**Gold-doped crystals and their calculated distance to the site's neighbours, substitution energy and change in volume per atom**

The table below lists the distance to the site's neighbours, substitution energy and change in volume per atom of 18 gold-doped crystals, all calculated with PET-OMat-S in UPET 0.3.1.

| crystal | crystal structure | defect | mean distance to neighbours (Å) | substitution energy (eV) | change in volume (%) |
|---|---|---|---|---|---|
| ThPd | Pnma | Au-doped, cell of 32 atoms | 3.0981 | 0.229 | 0.52 |
| TiAg | P4/nmm | Au-doped, cell of 32 atoms | 2.9400 | −0.627 | −0.05 |
| TiPd2 | I4/mmm | Au-doped, cell of 27 atoms | 2.9381 | 0.048 | 0.55 |
| Ag | fcc | Au-doped, cell of 27 atoms | 2.9366 | −0.228 | −0.01 |
| Ti | hcp | Au-doped, cell of 36 atoms | 2.9178 | −0.807 | 0.02 |
| In7Pd3 | Im-3m | Au-doped, cell of 40 atoms | 2.9062 | 0.542 | 0.59 |
| ScNiSb | half-Heusler | Au-doped, cell of 24 atoms | 2.7765 | 0.752 | 3.11 |
| Ga5Pd | I4/mcm | Au-doped, cell of 24 atoms | 2.7755 | 1.216 | 1.90 |
| AlCoCu2 | P4mm | Au-doped, cell of 32 atoms | 2.7253 | 0.121 | 1.86 |
| NiPt | P4/mmm | Au-doped, cell of 32 atoms | 2.6916 | 0.475 | 0.47 |
| Al2NiCu2Ag | P4mm | Au-doped, cell of 24 atoms | 2.6586 | 0.394 | 2.53 |
| Al4CoNi3 | P4/mmm | Au-doped, cell of 32 atoms | 2.6138 | 0.968 | 2.58 |
| NiCu | P4/mmm | Au-doped, cell of 32 atoms | 2.5830 | 0.220 | 1.90 |
| CdZnS2 | R3m | Au-doped, cell of 28 atoms | 2.5446 | 2.202 | 0.92 |
| HgS | zinc blende | Au-doped, cell of 54 atoms | 2.4903 | 0.889 | −0.57 |
| Si | diamond | Au-doped, cell of 54 atoms | 2.4219 | 1.259 | 0.39 |
| HfSiO4 | I4_1/amd | Au-doped, cell of 48 atoms | 2.3257 | 13.803 | 0.27 |
| MgF2 | rutile | Au-doped, +1.5% biaxial strain in the (001) plane, cell of 24 atoms | 2.2694 | 8.971 | 3.86 |

- If we compare two crystals, the one with the higher substitution energy will in most cases have the smaller distance to the site's neighbours.
- Au-doped ScNiSb and Au-doped NiCu go against this. Although Au-doped ScNiSb has the higher substitution energy of the two (0.752 eV and 0.220 eV), its distance to the site's neighbours of 2.7765 Å is larger than the 2.5830 Å of Au-doped NiCu.
- Compare also Au-doped ThPd with Au-doped Ti: with 0.229 eV against −0.807 eV, the substitution energy of Au-doped ThPd is higher, and still the distance to the site's neighbours of Au-doped ThPd is larger, at 3.0981 Å against 2.9178 Å for Au-doped Ti.

All defects here are neutral. Their energies are given for atoms exchanged with the pure elements.